# Survey of work function, surface energy, mean nearest-neighbour distance and density of states near the Fermi level in films that contain carbon

For this screening we calculated the work function, surface energy, mean nearest-neighbour distance and density of states near the Fermi level of 7 films that contain carbon using r2SCAN+SOC as implemented in the unnamed plane-wave code, and the results are collected in the table.

```
crystal        crystal structure    film  work function (eV)  surface energy (J/m²)  mean nearest-neighbour distance (Å)  DOS within 0.2 eV of the Fermi level (states/eV per atom)
ZrHfC2(110)               P4/mmm   9.4 Å                3.97                   1.82                               2.2801                                                        0.1
HfC(001)               rock salt  13.9 Å                4.08                   1.87                               2.2728                                                        0.1
HfTa2C3(001)              I4/mmm  20.2 Å                3.54                   1.75                               2.2007                                                        0.3
Hf2TiCN2(001)             I4/mmm   6.9 Å                2.18                   1.21                               2.1742                                                        0.3
Si6GeC(11-20)                R3m   9.2 Å                5.05                   1.35                               2.1685                                                        0.2
Ta4NbC4(001)                I4/m   4.4 Å                3.46                   2.10                               2.1483                                                        0.5
TaVC2(110)                P4/mmm   6.5 Å                3.73                   1.55                               2.0897                                                        0.6
```

Averaged over the 3 crystals that contain tantalum, the density of states near the Fermi level is 0.5 states/eV per atom. For the others it is 0.2 states/eV per atom. The density of states near the Fermi level and the mean nearest-neighbour distance pull in opposite directions. A higher density of states near the Fermi level usually means a smaller mean nearest-neighbour distance. An exception to this trend shows up with HfTa2C3(001) and Si6GeC(11-20). Although HfTa2C3(001) has the higher density of states near the Fermi level of the two (0.3 states/eV per atom against 0.2 states/eV per atom), its mean nearest-neighbour distance is larger, at 2.2007 Å against 2.1685 Å.